The table below lists density of states near the Fermi level, density, formation energy and volume per atom for 11 crystals that contain niobium, calculated with PBEsol in VASP.

```
crystal,structure,DOS within 0.2 eV of the Fermi level (states/eV per atom),density (g/cm³),formation energy (eV/atom),volume per atom (Å³)
Ta5Nb,Pmm2,1.0,15.4,0.2288,17.954
Sc5Nb,Pmm2,1.4,4.0,0.0874,21.940
NbRu2Mo,P4mm,1.1,10.7,0.0730,15.191
Nb7V,P2/m,1.5,8.6,0.0251,16.959
NbWAsC,Pmma,0.5,10.8,-0.0862,13.976
Nb2Si,CdI2 type,0.5,6.9,-0.0950,17.209
TiNbSi,P-62m,0.8,6.0,-0.7283,15.500
HfNb2N3,Immm,0.3,10.4,-1.4979,10.835
Hf2NbCN2,Imm2,0.3,12.0,-1.5002,11.316
Hf2Nb3N5,I4/mmm,0.4,10.8,-1.5439,10.858
NbNF,Cmmm,0.5,5.6,-1.5481,12.531
```

Crystals with a higher density of states near the Fermi level mostly have a larger volume per atom as well. The tendency does not hold for NbRu2Mo and Nb2Si. With density of states near the Fermi level values of 1.1 states/eV per atom and 0.5 states/eV per atom, the volume per atom of NbRu2Mo is smaller: 15.191 Å³ against 17.209 Å³. Volume per atom is largest for Sc5Nb (21.940 Å³) and smallest for HfNb2N3 (10.835 Å³).